Computed formation energy and Poisson's ratio: crystals of two elements

For 16 crystals of two elements, formation energy and Poisson's ratio were calculated with WC in SIESTA and are tabulated below.

| crystal | structure | formation energy (eV/atom) | Poisson's ratio |
|---|---|---|---|
| ZnTe | wurtzite | -0.249 | 0.321 |
| CuSn4 | Ccce | 0.007 | 0.361 |
| NaGe2 | CdI2 type | -0.055 | 0.285 |
| HgTe | wurtzite | -0.153 | 0.364 |
| CdO | zinc blende | -1.063 | 0.431 |
| In2S3 | R-3c | -0.637 | 0.361 |
| ZrO2 | P4_2/nmc | -3.705 | 0.310 |
| FeSi | CsCl type | -0.565 | 0.289 |
| GeSn | wurtzite | 0.040 | 0.265 |
| FeRh | CsCl type | -0.031 | 0.327 |
| BaIn3 | Cu3Au type | -0.339 | 0.243 |
| TaNb | CsCl type | 0.002 | 0.385 |
| GeSn | NiAs type | 0.153 | 0.360 |
| GaAs | zinc blende | -0.328 | 0.247 |
| CsBr | CsCl type | -2.135 | 0.243 |
| Al2Au | antifluorite | -0.465 | 0.336 |

Across these crystals, the formation energy says little about the Poisson's ratio.